# Computed band gaps for a set of crystals of four elements

This entry collects the band gaps of 6 crystals of four elements. The values are results of LC-ωPBE calculations performed with the unnamed code. These calculations start from structures that had been relaxed with r2SCAN. The mean atomic mass is not a result of the calculations. It follows directly from the chemical formula.

```
crystal      structure  mean atomic mass (u)  band gap (eV)
Cd5HgTe4Se2       P3m1                   119          5.085
ZnCd5Te4Se2       P3m1                   108          5.529
MgCd5Te4Se2       P3m1                   105          5.674
ZnAlSbTe           R3m                    85          6.380
ZrTi2Zn3N6        P31m                    39          7.322
Zr2TiZn3N6        P31m                    43          7.768
```

Crystals with a larger band gap tend, on the whole, to have a lower mean atomic mass. An exception is found in Zr2TiZn3N6 and ZrTi2Zn3N6. The band gap of Zr2TiZn3N6 is larger (7.768 eV against 7.322 eV), but its mean atomic mass, at 43 u, is higher than that of ZrTi2Zn3N6, at 39 u.

Taking separately the 3 crystals that contain selenium, one obtains a mean band gap of 5.429 eV. The remaining crystals give 7.157 eV. The values of band gap lie between 5.085 eV, found for Cd5HgTe4Se2, and 7.768 eV, found for Zr2TiZn3N6.